**Lattice parameter a, formation energy, density and lattice parameter b for a set of crystals of space group Cmm2 that contain arsenic**

For 6 crystals of space group Cmm2 that contain arsenic, we calculated lattice parameter a, formation energy, density and lattice parameter b with PET-OMat-S, using UPET. The results are given in the following table.

```
crystal	a (Å)	formation energy (eV/atom)	density (g/cm³)	b (Å)
Y3ZnTlAs2P2	9.15	-0.79	4.4	9.47
NaSc3HgSb2As2	8.98	-0.41	4.5	9.43
Al2In2Sb3As	8.90	-0.16	4.8	8.94
Al2Ga2SbAs3	8.29	-0.32	4.4	8.31
Cu2AuAsSe2S2	7.88	-0.07	5.9	7.99
Cu3AsSe2S2	7.67	-0.17	5.0	7.73
```

At the upper end of the lattice parameter a column stands Y3ZnTlAs2P2 with 9.15 Å. At the lower end stands Cu3AsSe2S2 with 7.67 Å. When the rows are arranged by lattice parameter a, the lattice parameter b column is arranged in the same order as well, without a single exception.